I calculated the gap between filled and empty levels and maximum atomic spin moment for 8 point defects in crystals that contain oxygen with AM05, using SIESTA, and list the results below. Before these calculations, I relaxed all structures with r2SCAN.

```
crystal	crystal structure	defect	gap between filled and empty levels (eV)	max. spin moment of an atom (μB)
MnAlO3	P-1	Sn-doped, cell of 30 atoms	0.042	4.278
FeBO3	R-3c	Co-doped, cell of 40 atoms	0.000	3.764
La2Ti2O7	Cmc2_1	V-doped, cell of 44 atoms	0.342	0.828
ZnGeO3	R-3	Cu-doped, cell of 40 atoms	0.000	0.589
LiTaO3	R3c	Ba-doped, cell of 40 atoms	0.353	0.551
CaCO3	R-3c	Cl-doped, cell of 40 atoms	1.099	0.548
HfO2	Pca2_1	La-doped, cell of 24 atoms	0.000	0.420
Na2NiO2	Immm	Ni vacancy, cell of 34 atoms	0.000	0.361
```

With maximum atomic spin moment values of 0.551 μB and 0.548 μB, Ba-doped LiTaO3 and Cl-doped CaCO3 are almost equal in this respect, yet their gap between filled and empty levels differs clearly: 0.353 eV against 1.099 eV. Sorting by maximum atomic spin moment does not bring the gap between filled and empty levels into any clear order.